# Crystals that contain arsenic and their effective electron mass, band gap and effective hole mass

Here are 6 crystals that contain arsenic. The columns show effective electron mass, band gap and effective hole mass. These are calculated values. The method is HSEsol, and the program is the unnamed code. Before these calculations, the structures were relaxed. The method for that step was HSE06.

| crystal | structure | electron mass (mₑ) | band gap (eV) | hole mass (mₑ) |
|---|---|---|---|---|
| Zn2GeSnAs4 | I-4 | 0.043 | 0.752 | 0.102 |
| Al2AsP | P2_1/m | 0.226 | 0.971 | 0.214 |
| Al3GaAs2P2 | P-1 | 0.267 | 1.007 | 0.214 |
| AlGa3As2P2 | P-1 | 0.243 | 1.034 | 0.235 |
| Ga2AsP | P2_1/m | 0.218 | 1.035 | 0.197 |
| Al5Ga3As4P4 | Cm | 0.246 | 1.048 | 0.245 |

The effective electron mass and the effective hole mass tend to rise together. A larger effective electron mass usually comes with a larger effective hole mass. Some crystals may not follow. Al3GaAs2P2 and AlGa3As2P2 break this trend. Al3GaAs2P2 has the larger effective electron mass of the two, 0.267 mₑ against 0.243 mₑ. Yet its effective hole mass is smaller: 0.214 mₑ against 0.235 mₑ. The top value of the effective hole mass belongs to Al5Ga3As4P4: 0.245 mₑ. The bottom value belongs to Zn2GeSnAs4: 0.102 mₑ.